**Calculated transverse speed of sound, shear modulus, Poisson's ratio and density of crystals of two elements**

This table lists 18 crystals of two elements together with their transverse speed of sound, shear modulus, Poisson's ratio and density, each computed with PET-OMAD-S as implemented in UPET.

| crystal | transverse speed of sound (km/s) | shear modulus (GPa) | Poisson's ratio | density (g/cm³) |
|---|---|---|---|---|
| AlCo (CsCl type) | 4.2 | 114.3 | 0.238 | 6.35 |
| ZnRh (CsCl type) | 2.8 | 81.4 | 0.312 | 10.66 |
| OsTe2 (Pa-3) | 2.7 | 81.7 | 0.244 | 11.20 |
| CdTe (rock salt) | 1.7 | 20.6 | 0.316 | 7.40 |
| V3Mo (Fm-3m) | 1.8 | 25.1 | 0.436 | 7.67 |
| Sr2Sn (Pnma) | 1.8 | 15.0 | 0.247 | 4.46 |
| Ti3Al (Cu3Au type) | 3.2 | 44.9 | 0.311 | 4.40 |
| BaPd (Cmcm) | 1.4 | 13.9 | 0.317 | 6.94 |
| YN (rock salt) | 4.5 | 121.4 | 0.193 | 5.97 |
| CuSe (rock salt) | 1.8 | 23.4 | 0.400 | 7.38 |
| Mo3Si (Pm-3n) | 3.9 | 136.8 | 0.267 | 9.14 |
| PdSi4 (Ccce) | 3.3 | 52.2 | 0.322 | 4.83 |
| Ga3Ni2 (P-3m1) | 2.8 | 62.7 | 0.290 | 8.02 |
| SiPb2 (fluorite) | 0.8 | 5.5 | 0.439 | 8.63 |
| In2Rh (antifluorite) | 1.8 | 27.2 | 0.376 | 8.86 |
| CuIr (R-3m) | 2.6 | 111.0 | 0.312 | 16.42 |
| HfNi (Cmcm) | 1.9 | 47.5 | 0.353 | 12.50 |
| In4Au (Ccce) | 0.9 | 7.1 | 0.438 | 9.05 |

For the crystals listed, knowledge of the Poisson's ratio gives little indication of the density. For Ti3Al and CuIr, the Poisson's ratio differs only slightly (0.311 versus 0.312), while the density differs clearly (4.40 g/cm³ versus 16.42 g/cm³).